For 7 sulfur-doped crystals, gap between filled and empty levels and change in volume per atom were calculated with LDA in SIESTA and are tabulated below.

```json
[
  {"crystal": "Sn2TeSe", "crystal structure": "R-3m", "defect": "S-doped, cell of 28 atoms", "gap between filled and empty levels (eV)": 0.035, "change in volume (%)": -0.79},
  {"crystal": "GeSb2Se4", "crystal structure": "R3m", "defect": "S-doped, cell of 28 atoms", "gap between filled and empty levels (eV)": 0.209, "change in volume (%)": -0.73},
  {"crystal": "Sn3Te2Se", "crystal structure": "P-3m1", "defect": "S-doped, cell of 24 atoms", "gap between filled and empty levels (eV)": 0.184, "change in volume (%)": -0.73},
  {"crystal": "Al3InAs4", "crystal structure": "P-43m", "defect": "S-doped, cell of 32 atoms", "gap between filled and empty levels (eV)": 0.000, "change in volume (%)": -0.65},
  {"crystal": "Ga4As3P", "crystal structure": "P-43m", "defect": "S-doped, cell of 32 atoms", "gap between filled and empty levels (eV)": 0.000, "change in volume (%)": 1.29},
  {"crystal": "MgWO4", "crystal structure": "P2/c", "defect": "S-doped, cell of 24 atoms", "gap between filled and empty levels (eV)": 2.073, "change in volume (%)": 5.77},
  {"crystal": "SrF2", "crystal structure": "fluorite", "defect": "S-doped, cell of 24 atoms", "gap between filled and empty levels (eV)": 0.000, "change in volume (%)": 5.78}
]
```

Here the change in volume per atom and the gap between filled and empty levels are not clearly related. For the 3 entries that contain selenium, the mean change in volume per atom comes to -0.75 %, compared with 3.05 % for the rest.

Although S-doped MgWO4 and S-doped SrF2 nearly match in change in volume per atom (5.77 % against 5.78 %), their gaps between filled and empty levels are clearly apart, 2.073 eV against 0.000 eV. The largest change in volume per atom belongs to S-doped SrF2 (5.78 %), the smallest to S-doped Sn2TeSe (-0.79 %).